# Maximum gap near the Fermi level and change in volume per atom of point defects in crystals that contain tungsten: Calculated Values

For 16 point defects in crystals that contain tungsten, the maximum gap near the Fermi level and change in volume per atom were calculated with PBE+D3(BJ) using the unnamed code, and the table gives the results.

```
crystal    crystal structure                                                                defect  max. gap near the Fermi level (eV)  change in volume (%)
W2SeS3                 P-3m1                                                              16.7% As                               0.285                  0.38
W4SeS7                  P3m1                                            Cl-doped, cell of 48 atoms                               0.353                 −0.34
WSeS                    P3m1                                            Sb-doped, cell of 36 atoms                               0.357                  0.75
WMo3S8                    Cm                                            Sc-doped, cell of 48 atoms                               0.413                  0.60
WMoSeS3                 P3m1                                             I-doped, cell of 24 atoms                               0.442                  1.17
WMo3Se3S5                 Pm                                            Cl-doped, cell of 24 atoms                               0.469                 −0.51
WS2                 P6_3/mmc  Br-doped, +2.4% biaxial strain in the (0001) plane, cell of 24 atoms                               0.495                  0.73
WMoTe2Se2               P3m1                                             S-doped, cell of 24 atoms                               0.504                 −1.51
WMoS4                  P-6m2                      25% Sc, −0.5% biaxial strain in the (0001) plane                               0.557                 −0.65
W2TeSe3                 P3m1                                             I-doped, cell of 24 atoms                               0.557                 −0.38
W4Te3Se5                  Cm                                            Cl-doped, cell of 24 atoms                               0.564                 −0.54
WTeSe                     Cm                                            Nb-doped, cell of 24 atoms                               0.657                  0.62
WMoSe2S2                P3m1                                            Te-doped, cell of 48 atoms                               0.664                  0.77
W2MoS6                    Cm                                            Ta-doped, cell of 36 atoms                               0.793                 −0.15
W3Se2S4                   Cm                                                              12.5% Cl                               0.838                  0.19
W2Se3S                    Cm                                                              8.33% Nb                               0.852                 −0.22
```

In this table, the maximum gap near the Fermi level and the change in volume per atom show no clear relation. Of all entries, I-doped WMoSeS3 reaches the largest change in volume per atom (1.17 %) and S-doped WMoTe2Se2 the smallest (−1.51 %). The 12 crystals that contain sulfur have a mean change in volume per atom of 0.23 %, the others one of −0.45 %. Br-doped WS2 and S-doped WMoTe2Se2 have nearly the same maximum gap near the Fermi level, 0.495 eV and 0.504 eV, but clearly different changes in volume per atom: 0.73 % and −1.51 %.